Calculated change in volume per atom and distance to the site's neighbours for point defects in crystals that contain tellurium

The table lists change in volume per atom and distance to the site's neighbours for 8 point defects in crystals that contain tellurium, calculated with PBE+D3 in CP2K 2026.2.

```
crystal      crystal structure                      defect  change in volume (%)  mean distance to neighbours (Å)
Cu5Sn2Te7                   C2                      20% In                  7.66                            2.851
GaInTeSe                   R3m                    14.3% Pb                  2.04                            3.009
ZnTe               zinc blende   I-doped, cell of 32 atoms                  1.83                            2.871
CuTe                      Pmmn                    6.25% Bi                  0.22                            2.827
In2Sb2Te5Se                 Cm                      10% Bi                 -0.70                            3.056
Te                      P3_221                    5.56% Sb                 -0.99                            2.967
Sb2Te2S                     P1  Ge-doped, cell of 30 atoms                 -1.19                            2.440
Sb2Te3                    R-3m                    12.5% Mg                 -2.22                            3.023
```

In this table, the distance to the site's neighbours and the change in volume per atom are not related in any clear way. For the 3 crystals that contain antimony, the mean change in volume per atom is -1.37 %. For all other crystals it is 2.15 %.